# Point defects in crystals that contain bromine: outward shift of the neighbours, defect formation energy, maximum gap near the Fermi level and maximum atomic spin moment

The table below lists the outward shift of the neighbours, defect formation energy, maximum gap near the Fermi level and maximum atomic spin moment of 12 point defects in crystals that contain bromine, all calculated with PBEsol in the unnamed plane-wave code.

```
crystal        crystal structure                                                                 defect  mean outward shift of neighbours (Å)  defect formation energy (eV)  max. gap near the Fermi level (eV)  max. spin moment of an atom (μB)
CdSbS2Br                    C2/m                                           Sb vacancy, cell of 29 atoms                                   0.1                         3.409                                 1.2                             0.070
Li6PBrO5                   F-43m                                           Br vacancy, cell of 51 atoms                                   0.0                         4.319                                 3.7                             0.007
Cs3RbI2Br2                  R-3m                                           Br vacancy, cell of 31 atoms                                   0.1                         4.052                                 3.2                             0.017
Na3Li3CdBr8                 C2/m                             Li vacancy (site 2 of 2), cell of 29 atoms                                   0.2                         3.943                                 3.3                             0.087
Cs2YAgBr6                  Fm-3m                                           Br vacancy, cell of 29 atoms                                  -0.9                         3.485                                 1.2                             0.225
K2BrClO6                     R3m                                           Cl vacancy, cell of 69 atoms                                  -0.4                         1.671                                 2.1                             0.269
Na6BrCl5                    C2/m                             Cl vacancy (site 1 of 3), cell of 35 atoms                                   0.0                         4.455                                 3.4                             0.020
K4Br3Cl                    Im-3m                                           Br vacancy, cell of 31 atoms                                   0.0                         4.168                                 3.4                             0.016
Li2BrCl                     P3m1                                           Cl vacancy, cell of 35 atoms                                   0.0                         4.652                                 3.3                             0.041
Cs3Rb3IBr2Cl3               Cmm2  Cs vacancy (next to 2 Br, 4 Cl, 4 Cs, 2 I and 2 Rb), cell of 35 atoms                                   0.0                         3.978                                 4.2                             0.168
CsVBr3                  P6_3/mmc                                           Br vacancy, cell of 29 atoms                                   0.0                         3.347                                 0.2                             2.624
K2BrCl                    P4/mmm                                           Cl vacancy, cell of 31 atoms                                   0.1                         4.396                                 3.9                             0.014
```

As a rule, though not always, a crystal with a larger maximum atomic spin moment has a lower defect formation energy. The trend does not hold for the Cl vacancy in Li2BrCl and the Br vacancy in Li6PBrO5. With 0.041 μB, the Cl vacancy in Li2BrCl has the larger maximum atomic spin moment (against 0.007 μB for the Br vacancy in Li6PBrO5), but its defect formation energy is higher: 4.652 eV against 4.319 eV. The highest defect formation energy in the table belongs to the Cl vacancy in Li2BrCl (4.652 eV), the lowest to the Cl vacancy in K2BrClO6 (1.671 eV). We treat the defects as neutral and give their energies for the exchange of atoms with the pure elements.